Calculated volume per atom and formation energy for crystals of three elements

The table lists volume per atom and formation energy for 8 crystals of three elements. All values were calculated with MACE-MPA-0 in MACE.

| crystal | structure | volume per atom (Å³) | formation energy (eV/atom) |
|---|---|---|---|
| ZrHf3Si4 | Pc | 17.155 | -0.860 |
| Zr3NbC4 | R-3m | 12.723 | -0.813 |
| ZnPt6Sn | P4/mmm | 15.920 | -0.369 |
| TiOsSb | P31m | 18.237 | -0.169 |
| AlAgSn | I4mm | 20.788 | 0.096 |
| Co3Au3Sn2 | Amm2 | 17.154 | 0.153 |
| SiSn2C | Cm | 20.148 | 0.328 |
| SiSn2C | R3m | 21.144 | 0.486 |

The volume per atom spans from 12.723 Å³ for Zr3NbC4 to 21.144 Å³ for SiSn2C (R3m). The formation energy and the volume per atom tend to rise together. Crystals with a higher formation energy mostly have a larger volume per atom. Compare ZnPt6Sn with ZrHf3Si4. The formation energy of ZnPt6Sn is higher, at -0.369 eV/atom against -0.860 eV/atom. The volume per atom of ZnPt6Sn is smaller, at 15.920 Å³ against 17.155 Å³. This breaks the trend.